**Computed electron affinity, minimum direct gap and ionisation energy of selected films with (110) faces**

For 16 films with (110) faces, the electron affinity, minimum direct gap and ionisation energy were calculated with Quantum ESPRESSO at the PBEsol level. The results are given in the table.

```
crystal        crystal structure                     film  electron affinity (eV)  minimum direct gap (eV)  ionisation energy (eV)
HfPtGe(110)         half-Heusler                    4.3 Å                   3.968                     0.25                     4.2
GeSn(110)            zinc blende         10.8 Å, H-capped                   3.933                     0.52                     4.4
InSb(110)            zinc blende                   13.8 Å                   4.023                     0.50                     4.5
AlSb(110)            zinc blende                   10.9 Å                   4.439                     1.13                     4.9
Ga2InAs3(110)             Cmc2_1                    8.0 Å                   3.826                     1.30                     5.1
GaP(110)             zinc blende                    9.6 Å                   4.461                     1.61                     5.3
AlAs(110)                      –   8 Å, As at the surface                   4.347                     1.54                     5.4
BP(110)              zinc blende                   16.0 Å                   5.202                     1.39                     5.5
BeSe(110)            zinc blende                    9.1 Å                   3.932                     2.83                     6.0
ZnO(110)             zinc blende                    6.4 Å                   4.680                     1.36                     6.0
AlP(110)             zinc blende                    3.9 Å                   3.860                     2.35                     6.0
MgSe(110)            zinc blende                   10.5 Å                   3.534                     2.71                     6.2
Mg3ClF5(110)                   –  10 Å, Cl at the surface                   3.697                     2.76                     6.5
ZrSiSO3(110)                   –    9 Å, S at the surface                   4.405                     2.24                     6.5
SrF2(110)               fluorite                    4.1 Å                   1.166                     5.92                     7.1
HfTiO4(110)               Pmc2_1                    7.1 Å                   4.009                     3.57                     7.6
```

Among the crystals listed, the ionisation energy is highest for HfTiO4(110), at 7.6 eV, and lowest for HfPtGe(110), at 4.2 eV. Crystals with a higher ionisation energy tend to have a larger minimum direct gap as well.

ZrSiSO3(110) goes against this: its ionisation energy is higher than that of BeSe(110) (6.5 eV against 6.0 eV), yet its minimum direct gap is smaller (2.24 eV against 2.83 eV). When the crystals are divided according to whether they contain oxygen, mean ionisation energies of 6.7 eV (for the 3 that do) and 5.5 eV (for the others) are found.